This table covers 10 crystals of space group P4/mmm. For each one it gives the volume per atom and density. We calculated these with LDA, using VASP.

| crystal | volume per atom (Å³) | density (g/cm³) |
|---|---|---|
| NaSc | 25.6 | 2.2 |
| LiY | 23.8 | 3.3 |
| LaMg3 | 25.9 | 3.4 |
| NaScSe2 | 20.4 | 4.6 |
| LiMg | 18.7 | 1.4 |
| O | 9.0 | 3.0 |
| ZnRe | 13.7 | 15.2 |
| Zr3Ag | 19.9 | 8.0 |
| TaN | 12.9 | 12.5 |
| LiF | 11.6 | 1.9 |

The density is highest for ZnRe, at 15.2 g/cm³. It is lowest for LiMg, at 1.4 g/cm³. In this table, the volume per atom and the density do not seem to be related. To get the density, divide the mean atomic mass by the volume per atom. If the mass is in u and the volume in Å³, the result times 1.6605 is in g/cm³. Densities from LDA are usually slightly too high. This is because its volumes are slightly smaller than measured.